## Results for crystals that contain boron: density of states near the Fermi level and Fermi velocity

For 7 crystals that contain boron, the density of states near the Fermi level and Fermi velocity were calculated with AM05 using VASP 6.6.1, and the results are collected in the table below. Unlike the other columns, the mean atomic mass requires no calculation, as it is fixed by the formula.

```
crystal	structure	mean atomic mass (u)	DOS within 0.2 eV of the Fermi level (states/eV per atom)	mean Fermi velocity (×10⁵ m/s)
BSi2N	Pmm2	20	0.181	8.17
B2SbN	R3m	39	0.208	4.86
NiB	Cmcm	35	0.283	4.64
VB2	P6/mmm	24	0.389	5.03
NbVBC	P3m1	42	0.453	5.34
CoNiB2	P4/mmm	35	0.496	3.37
CrB2	P6/mmm	25	0.785	2.95
```

The highest Fermi velocity in the table belongs to BSi2N, at 8.17 ×10⁵ m/s, and the lowest to CrB2, at 2.95 ×10⁵ m/s. As a rule, though not in every case, the Fermi velocity is lower where the density of states near the Fermi level is higher. Compare NbVBC with B2SbN: the former has the higher density of states near the Fermi level, at 0.453 states/eV per atom against 0.208 states/eV per atom, but its Fermi velocity of 5.34 ×10⁵ m/s is higher than the 4.86 ×10⁵ m/s of B2SbN.